We begin with a table of 9 films with (110) faces that contain selenium and their mean nearest-neighbour distance and ionisation energy. The values come from calculations with LDA, carried out in SIESTA 5.4.2.

| crystal | crystal structure | film | mean nearest-neighbour distance (Å) | ionisation energy (eV) |
|---|---|---|---|---|
| SrSe(110) | rock salt | 15.4 Å | 3.015 | 3.883 |
| SnPb2TeSe2(110) | I4/mmm | 9.2 Å | 2.981 | 4.285 |
| GaCuSe2(110) | I-42d | 7.9 Å | 2.364 | 5.340 |
| InCuSe2(110) | I-42d | 6.1 Å | 2.416 | 5.455 |
| HgSe(110) | zinc blende | 4.3 Å | 2.572 | 5.462 |
| Hg3TeSe2(110) | – | 7 Å, Se at the surface | 2.687 | 5.595 |
| Cd2TeSe(110) | – | 9 Å, Se at the surface | 2.647 | 5.669 |
| GeSnSe2(110) | Cmc2_1 | 4.2 Å | 2.639 | 5.813 |
| CdSe(110) | zinc blende | 8.6 Å | 2.586 | 5.990 |

The mean nearest-neighbour distance ranges from 2.364 Å for GaCuSe2(110) to 3.015 Å for SrSe(110). Knowing the ionisation energy of a crystal here tells us little about its mean nearest-neighbour distance.